Crystals of space group Fdd2 that contain selenium compared by lattice parameter a and band gap

The 6 crystals of space group Fdd2 that contain selenium in the table below are compared by their lattice parameter a and band gap. Every entry is a calculated value, obtained with PBEsol as implemented in VASP.

```
crystal     a (Å)  band gap (eV)
Au2Se3     11.671          0.000
As2Se5     10.186          1.384
P2Se5      10.127          0.457
Ta2Te2Se9   9.187          0.352
Cs2Se      10.559          1.905
Sb2Se5     10.309          1.003
```

The largest lattice parameter a in the table belongs to Au2Se3 (11.671 Å), the smallest to Ta2Te2Se9 (9.187 Å). Within this set, band gap and lattice parameter a vary without an evident link. In the series P2Se5 10.127 Å, As2Se5 10.186 Å, Sb2Se5 10.309 Å, only one element changes, moving down a group of the periodic table, and the lattice parameter a rises at every step.